### Results for crystals that contain silver: volume per atom and density

The volume per atom and density in this table rest on calculations with MACE-MPA-0 in MACE and cover 7 crystals that contain silver. The mean atomic mass listed here derives from the formula and needs no calculation.

```json
[
  {"crystal": "LiAgSi2B2 (P-3m1)", "volume per atom (Å³)": 13.4, "density (g/cm³)": 3.98, "mean atomic mass (u)": 32.1},
  {"crystal": "K5AgS3 (P-62m)", "volume per atom (Å³)": 33.1, "density (g/cm³)": 2.23, "mean atomic mass (u)": 44.4},
  {"crystal": "CuAgSb2S4 (Pmn2_1)", "volume per atom (Å³)": 23.1, "density (g/cm³)": 4.88, "mean atomic mass (u)": 67.9},
  {"crystal": "CoAg (P4/mmm)", "volume per atom (Å³)": 14.6, "density (g/cm³)": 9.51, "mean atomic mass (u)": 83.4},
  {"crystal": "GaAgSe2 (P3m1)", "volume per atom (Å³)": 22.7, "density (g/cm³)": 6.13, "mean atomic mass (u)": 83.9},
  {"crystal": "Ag3Pd (P-6m2)", "volume per atom (Å³)": 17.3, "density (g/cm³)": 10.34, "mean atomic mass (u)": 107.5},
  {"crystal": "AgInTe2 (P3m1)", "volume per atom (Å³)": 35.2, "density (g/cm³)": 5.64, "mean atomic mass (u)": 119.5}
]
```

The density ranges from 2.23 g/cm³ for K5AgS3 to 10.34 g/cm³ for Ag3Pd. Crystals with a higher mean atomic mass tend to have a higher density as well, though not in every case. One exception involves AgInTe2 and CoAg. The mean atomic mass of AgInTe2 (119.5 u) exceeds that of CoAg (83.4 u), while its density (5.64 g/cm³) is lower than that of CoAg (9.51 g/cm³). Although the atoms of AgInTe2 are heavier, AgInTe2 is the less dense of the two, because its atoms take up more room: 35.2 Å³ per atom against 14.6 Å³ for CoAg. The mean atomic mass hardly differs between CoAg and GaAgSe2, at 83.4 u and 83.9 u, while the density differs clearly, at 9.51 g/cm³ and 6.13 g/cm³.